Here are 6 crystals of space group P4/mmm that contain hydrogen, and for each one we've got the Poisson's ratio and lattice parameter a, computed with PBEsol using Quantum ESPRESSO.

| crystal | Poisson's ratio | a (Å) |
|---|---|---|
| HfTiH4 | 0.39 | 3.314 |
| RbKH2 | 0.21 | 3.422 |
| CsRbH2 | 0.20 | 3.623 |
| BaSrH4 | 0.24 | 4.244 |
| YHF2 | 0.31 | 4.314 |
| Rb4HCl3 | 0.27 | 4.573 |

If you try to line up lattice parameter a against Poisson's ratio here, no pattern really shows up. Of all the crystals listed, Rb4HCl3 comes out with the largest lattice parameter a, 4.573 Å, while HfTiH4 has the smallest, 3.314 Å.